# Mean nearest-neighbour distance and density across crystals that contain tungsten

We calculate the mean nearest-neighbour distance and density of 8 crystals that contain tungsten with PET-OMat-S, running UPET 0.3.1, and collect the results in this table. The formula alone fixes the mean atomic mass, so this column is not a calculated result.

```
crystal,mean nearest-neighbour distance (Å),mean atomic mass (u),density (g/cm³)
CoW (CsCl type),2.6029,121,14.849
AlRuW (P3m1),2.6724,104,11.450
TiNiRuW (F-43m),2.6484,98,11.365
Ta4WMoC2N4 (Cm),2.2198,90,13.859
WMoN2 (P6_3/mmc),2.1822,77,12.562
V2Co9W (R3m),2.4617,68,10.151
CrOsW2O12 (Imm2),1.8769,50,5.968
WMoO6 (P2_1),1.8209,47,5.500
```

CoW has the highest density in the table, at 14.849 g/cm³, and WMoO6 has the lowest, at 5.500 g/cm³. In most cases, a crystal whose mean atomic mass is higher also has a higher density. AlRuW and Ta4WMoC2N4 run against this tendency: AlRuW has the higher mean atomic mass (104 u against 90 u), yet its density is lower (11.450 g/cm³ against 13.859 g/cm³). More room per atom explains why AlRuW falls below Ta4WMoC2N4 in density even with heavier atoms: the volume per atom is 15.1 Å³ for AlRuW and 10.8 Å³ for Ta4WMoC2N4.

Whether all of these crystals can be made lies outside what these calculations show. Some are known only on paper.